Calculated mean nearest-neighbour distance and elastic constant C44 of crystals that contain titanium

All entries are calculated values: the mean nearest-neighbour distance and elastic constant C44 of 9 crystals that contain titanium, computed with PBEsol using GPAW 26.7.0.

```
crystal    structure  mean nearest-neighbour distance (Å)  C44 (GPa)
ZrTiO4          R-3m                                 2.09      178.1
TiTaC            R3m                                 2.12       16.0
TiZnCu2S4      I-42m                                 2.28       22.8
TiVSi2        P4/mmm                                 2.47        2.0
Ti3AlGe        Pm-3m                                 2.50       15.8
Ti3Cu          Pm-3n                                 2.54       49.0
TiTaGe2         R-3m                                 2.57      105.1
TiCo2Sn      Heusler                                 2.60      108.6
TiCu            P3m1                                 2.63       40.9
```

The elastic constant C44 ranges from 2.0 GPa for TiVSi2 to 178.1 GPa for ZrTiO4. Neither a rising nor a falling trend of the mean nearest-neighbour distance with the elastic constant C44 can be identified in these data.